### Values of change in volume per atom, substitution energy and density of states near the Fermi level for point defects in crystals that contain aluminium

Values of change in volume per atom, substitution energy and density of states near the Fermi level are given for 9 point defects in crystals that contain aluminium. They were obtained from PBE calculations run in GPAW.

| crystal | crystal structure | defect | change in volume (%) | substitution energy (eV) | DOS within 0.4 eV of the Fermi level (states/eV per atom) |
|---|---|---|---|---|---|
| ZnAl4Pd | I222 | In-doped, −1.2% biaxial strain in the (100) plane, cell of 24 atoms | 1.640 | 1.38 | 0.34 |
| AlCu3 | Cu3Au type | Sn-doped, cell of 32 atoms | 3.000 | 1.19 | 0.28 |
| Al2Ir | P4/mmm | Sn-doped, cell of 24 atoms | 0.030 | 0.85 | 0.34 |
| ZnAl4Cu | I422 | Li-doped, cell of 24 atoms | 0.810 | 0.40 | 0.28 |
| CaAl2Si2 | P-3m1 | Zn-doped, cell of 30 atoms | −0.037 | 0.38 | 0.16 |
| Al2Cu | I4/mcm | Zn-doped, cell of 24 atoms | −0.106 | 0.33 | 0.36 |
| TiAlGa | I-4m2 | Zn-doped, cell of 24 atoms | −0.307 | 0.18 | 0.43 |
| Cr2Al | I4/mmm | Si-doped, cell of 27 atoms | −1.079 | −0.36 | 0.79 |
| BaHfAl4 | F-43m | Zr-doped, cell of 24 atoms | 0.186 | −0.49 | 0.61 |

A higher substitution energy mostly goes with a larger change in volume per atom in these crystals. A deviation: Zn-doped Al2Cu has substitution energy 0.33 eV and change in volume per atom −0.106 %, while Zr-doped BaHfAl4 has substitution energy −0.49 eV and change in volume per atom 0.186 %. Although the substitution energy of Zn-doped Al2Cu is higher, its change in volume per atom is smaller. All defects are taken as neutral, and their energies are for atoms exchanged with the pure elements.